**Table of minimum direct gap and formation energy: crystals that contain scandium**

We calculated the minimum direct gap and formation energy of 17 crystals that contain scandium with r2SCAN in GPAW and give the results in the table. The mean atomic mass needs no calculation of the crystal. It is fixed by the chemical formula.

| crystal | structure | mean atomic mass (u) | minimum direct gap (eV) | formation energy (eV/atom) |
|---|---|---|---|---|
| ScAgTeS | Pmm2 | 78 | 0.625 | -1.074 |
| ScTaPb2O6 | Pmm2 | 74 | 3.226 | -2.568 |
| ScNbPb2O6 | Pmm2 | 65 | 2.740 | -2.519 |
| ScTaSn2O6 | P4/mmm | 56 | 1.960 | -2.372 |
| ScIn2N3 | P3m1 | 53 | 0.986 | -0.691 |
| Sc2TeO2 | I4/mmm | 50 | 2.018 | -3.020 |
| ScTaO4 | I4_1/a | 48 | 4.586 | -3.420 |
| ScInN2 | P4/nmm | 47 | 1.034 | -1.030 |
| Sr2ScNbO6 | P4/mmm | 41 | 1.286 | -3.361 |
| ScAl2BiO6 | P-3m1 | 40 | 2.939 | -2.766 |
| ScZn4AlO7 | P6_3/mmc | 34 | 2.414 | -2.365 |
| CsNa2ScF6 | I4/m | 34 | 5.884 | -3.322 |
| YSc5N6 | Cmmm | 33 | 0.399 | -2.111 |
| YSc2AlO6 | R32 | 30 | 4.177 | -3.475 |
| ScAlO3 | Imma | 24 | 3.987 | -3.471 |
| ScAl3O6 | Cm | 22 | 4.971 | -3.292 |
| ScAlBN3 | P-3m1 | 21 | 1.472 | -0.715 |

The minimum direct gap is largest for CsNa2ScF6 (5.884 eV) and smallest for YSc5N6 (0.399 eV). Sorting by minimum direct gap roughly sorts by formation energy as well, but in the opposite direction. One case against the tendency: ScTaPb2O6 has a minimum direct gap of 3.226 eV and Sr2ScNbO6 one of 1.286 eV, but the formation energy of ScTaPb2O6 (-2.568 eV/atom) is higher than that of Sr2ScNbO6 (-3.361 eV/atom). The mean minimum direct gap is 0.973 eV for the 4 crystals that contain nitrogen and 3.139 eV for those that do not.